## Calculated maximum atomic spin moment and gap between filled and empty levels of point defects in crystals that contain silicon

Using CP2K with PBEsol, maximum atomic spin moment and gap between filled and empty levels were computed for 14 point defects in crystals that contain silicon, and these values make up the table below. These values were computed on structures relaxed beforehand with r2SCAN.

\begin{tabular}{lrrrr}
\hline
crystal & crystal structure & defect & max. spin moment of an atom (μB) & gap between filled and empty levels (eV) \\
\hline
ZrSiO4 & I4\_1/amd & W-doped, cell of 48 atoms & 2.119 & 0.000 \\
SiO2 & P3\_221 & Fe-doped, cell of 27 atoms & 3.501 & 0.688 \\
Si2N2O & Cmc2\_1 & V-doped, cell of 40 atoms & 1.031 & 0.438 \\
HfSiC2 & R3m & Hf vacancy, cell of 27 atoms & 0.789 & 0.000 \\
Hf3SiO8 & Immm & Sb-doped, cell of 48 atoms & 0.487 & 0.032 \\
LiSi2N3 & Cmc2\_1 & H interstitial, cell of 37 atoms & 0.550 & 0.740 \\
Si3N4 & I-43d & C-doped, cell of 28 atoms & 0.756 & 0.871 \\
ZnSiO3 & Imm2 & 5.56\% N & 0.751 & 0.605 \\
Ti5SiN8 & I-4 & N interstitial, cell of 29 atoms & 0.307 & 0.022 \\
HfSiO4 & I4\_1/amd & Fe-doped, cell of 48 atoms & 3.118 & 0.000 \\
SiGeO4 & C222\_1 & N-doped, cell of 24 atoms & 0.929 & 0.974 \\
Mg2SiO4 & Cmc2\_1 & Sb-doped, cell of 42 atoms & 0.557 & 0.129 \\
Al2SiO5 & P-1 & Cd-doped, cell of 32 atoms & 0.379 & 0.052 \\
BaSi2 & Pnma & Re-doped, cell of 24 atoms & 0.701 & 0.000 \\
\hline
\end{tabular}

No clear connection between gap between filled and empty levels and maximum atomic spin moment can be read from these values.